**Table of mean nearest-neighbour distance and band gap for crystals that contain iodine**

For 8 crystals that contain iodine, the table gives the mean nearest-neighbour distance and band gap as calculated with rev-vdW-DF2 in CP2K. The mean atomic mass is not a calculated result. It follows from the formula.

```
crystal,structure,mean atomic mass (u),mean nearest-neighbour distance (Å),band gap (eV)
CdGe2I6,P-3m1,113,3.0570,2.03
LiI,rock salt,67,3.0045,4.14
ScI3,P-31m,106,2.8896,1.95
SbSI,Pnma,94,2.7431,1.51
W4PI,P4mm,149,2.7150,0.00
Hg2IBr,I4mm,152,2.6939,1.23
As4PI,P4mm,76,2.5560,0.00
Ta2PIN2,Pc,91,2.2555,0.00
```

Most crystals that have a larger band gap also show a larger mean nearest-neighbour distance. Compare LiI with CdGe2I6: LiI has the larger band gap, 4.14 eV against 2.03 eV, while its mean nearest-neighbour distance of 3.0045 Å is smaller than the 3.0570 Å of CdGe2I6.